For each of 14 crystals of space group R3m, we calculated the formation energy and volume per atom with PET-OMat-S, using UPET 0.3.1.

| crystal | formation energy (eV/atom) | volume per atom (Å³) |
|---|---|---|
| CoNiPt2 | -0.01 | 13.56 |
| Cd2AgAuBi2 | 0.00 | 26.44 |
| Al2Au2C3 | 0.78 | 13.65 |
| Ta5V2SiC6 | -0.54 | 11.46 |
| ScB4N5 | -0.88 | 7.30 |
| Sn2Pb3Te4Se | -0.39 | 33.30 |
| TiCuRu2 | 0.13 | 14.17 |
| CsGeBr3 | -1.27 | 38.58 |
| B2SbN | 0.75 | 12.16 |
| SiPbBi2 | 0.38 | 35.29 |
| Zn3Cd2SeS4 | -0.70 | 23.15 |
| MgCd4Te2Se3 | -0.65 | 31.85 |
| AlBiAsP | -0.09 | 27.93 |
| ZnSnAsP | -0.13 | 24.82 |

The largest volume per atom in the table, 38.58 Å³, is found for CsGeBr3. At the other end, ScB4N5 has the smallest volume per atom, 7.30 Å³. We see no consistent pattern linking volume per atom to formation energy among these crystals. Averaged over the 3 crystals that contain bismuth, the volume per atom is 29.89 Å³. For the remaining crystals the mean is 20.36 Å³.